Calculated mean nearest-neighbour distance, lattice parameter c and density of crystals of space group I422 that contain tellurium

Listed are 7 crystals of space group I422 that contain tellurium with their mean nearest-neighbour distance, lattice parameter c and density, all computed at the PBE level in VASP.

| crystal | mean nearest-neighbour distance (Å) | c (Å) | density (g/cm³) |
|---|---|---|---|
| Co10B4TeC | 2.0375 | 10.4428 | 8.537 |
| YIn3Te4 | 3.1236 | 7.6518 | 6.605 |
| GaIn3Te4 | 3.0404 | 7.1960 | 5.930 |
| LuGa3Te4 | 2.9309 | 7.0668 | 6.937 |
| YGa3Te4 | 2.9334 | 7.0456 | 6.199 |
| LaGa3Te4 | 2.9515 | 7.0413 | 6.287 |
| YAl3Te4 | 2.8760 | 6.8300 | 5.259 |

Co10B4TeC has the largest lattice parameter c in the table (10.4428 Å), YAl3Te4 the smallest lattice parameter c (6.8300 Å). Where the lattice parameter c is larger, the density is mostly higher as well.

GaIn3Te4 and LaGa3Te4 run against the tendency. GaIn3Te4 has the larger lattice parameter c, 7.1960 Å against 7.0413 Å, yet the lower density, 5.930 g/cm³ against 6.287 g/cm³. The 4 crystals that contain gallium have a mean lattice parameter c of 7.0874 Å, the others one of 8.3082 Å. In the series YAl3Te4 6.8300 Å, YGa3Te4 7.0456 Å, YIn3Te4 7.6518 Å, one element moves down its group and the lattice parameter c rises at each step.

With PBE, calculated volumes usually come out slightly large and densities correspondingly slightly low.